The table lists maximum atomic spin moment and maximum shift of a host atom for 6 oxygen interstitials. All values were calculated with PBE in Quantum ESPRESSO.

| crystal | crystal structure | defect | max. spin moment of an atom (μB) | max. shift of a host atom (Å) |
|---|---|---|---|---|
| AlGaCu2O4 | P2/m | O interstitial, cell of 33 atoms | 0.42 | 0.3 |
| V2Cr2O7 | C2/m | O interstitial, cell of 34 atoms | 2.30 | 0.6 |
| Ni | hcp | O interstitial, cell of 37 atoms | 0.72 | 0.1 |
| NaHO | P2_1/m | O interstitial, cell of 25 atoms | 0.90 | 0.3 |
| BiFeO3 | R3c | O interstitial, cell of 31 atoms | 3.50 | 0.9 |
| MnGeO3 | R3c | O interstitial, cell of 41 atoms | 3.97 | 0.6 |

Where the maximum atomic spin moment is larger, the maximum shift of a host atom is mostly larger as well. This does not hold for the O interstitial in Ni and the O interstitial in AlGaCu2O4. The O interstitial in Ni has the larger maximum atomic spin moment of the two, 0.72 μB against 0.42 μB. Its maximum shift of a host atom of 0.1 Å is smaller than the 0.3 Å of the O interstitial in AlGaCu2O4. The maximum atomic spin moment is largest for the O interstitial in MnGeO3 (3.97 μB) and smallest for the O interstitial in AlGaCu2O4 (0.42 μB).